**Calculated electron affinity and mean nearest-neighbour distance of films with (100) faces that contain oxygen**

Listed are 8 films with (100) faces that contain oxygen with their electron affinity and mean nearest-neighbour distance, as calculated with PBE in GPAW.

```
crystal         crystal structure    film  electron affinity (eV)  mean nearest-neighbour distance (Å)
ZrTiO4(100)                 I-4m2   3.9 Å                   3.610                               1.9101
Sr2HfSnO6(100)               I4/m   8.7 Å                   3.475                               2.1256
TeO3(100)                    Pnma   5.3 Å                   7.603                               1.8673
SiO2(100)                P4_12_12  12.7 Å                   4.957                               1.6038
NbSi2BiO8(100)              I-4m2   6.9 Å                   4.559                               1.7369
Sr2TiSnO6(100)               I4/m   8.5 Å                   3.671                               2.0546
TiSiO4(100)                  Cmmm  12.6 Å                   6.213                               1.7936
HfO2(100)                  Pca2_1  10.5 Å                   2.908                               2.0230
```

The electron affinity broadly runs against the mean nearest-neighbour distance: crystals whose mean nearest-neighbour distance is larger mostly have a smaller electron affinity. TeO3(100) departs from this: its mean nearest-neighbour distance is larger than that of SiO2(100) (1.8673 Å against 1.6038 Å), yet its electron affinity is larger (7.603 eV against 4.957 eV). The electron affinity ranges from 2.908 eV for HfO2(100) to 7.603 eV for TeO3(100).